# Screening results: outward shift of the neighbours and maximum shift of a host atom for point defects in crystals that contain phosphorus

This table brings together the outward shift of the neighbours and maximum shift of a host atom of 10 point defects in crystals that contain phosphorus. The numbers come from calculations with PET-OMAD-S in UPET.

```
crystal     crystal structure                                             defect  mean outward shift of neighbours (Å)  max. shift of a host atom (Å)
MgPd5P                 P4/mmm                 Mg-on-P antisite, cell of 28 atoms                                 0.094                          0.095
TaAsP                    C2/m                As-on-Ta antisite, cell of 36 atoms                                 0.093                          0.185
Ga5InAs4P2                 Pm  As-on-Ga antisite (site 5 of 5), cell of 24 atoms                                 0.080                          0.211
In4As3P                 I-42m                 As-on-P antisite, cell of 32 atoms                                 0.064                          0.065
Al2AsP                  P-4m2                 Al-on-P antisite, cell of 32 atoms                                 0.167                          0.189
In3SbAsP                   Pm  In-on-As antisite (site 1 of 2), cell of 24 atoms                                 0.107                          0.280
AlBP2                    P3m1   B-on-Al antisite (site 1 of 3), cell of 48 atoms                                -0.269                          0.441
Al3GaSb2P2              P-4m2                       Ga vacancy, cell of 31 atoms                                -0.391                          0.395
Al2PN                    R-3m                 P-on-Al antisite, cell of 28 atoms                                 0.165                          0.272
GaInP2                    R3m                Ga-on-In antisite, cell of 28 atoms                                -0.143                          0.151
```

The maximum shift of a host atom does not follow the outward shift of the neighbours in any obvious way here. The largest maximum shift of a host atom belongs to the B-on-Al antisite in AlBP2 and the smallest maximum shift of a host atom to the As-on-P antisite in In4As3P, with 0.441 Å and 0.065 Å respectively.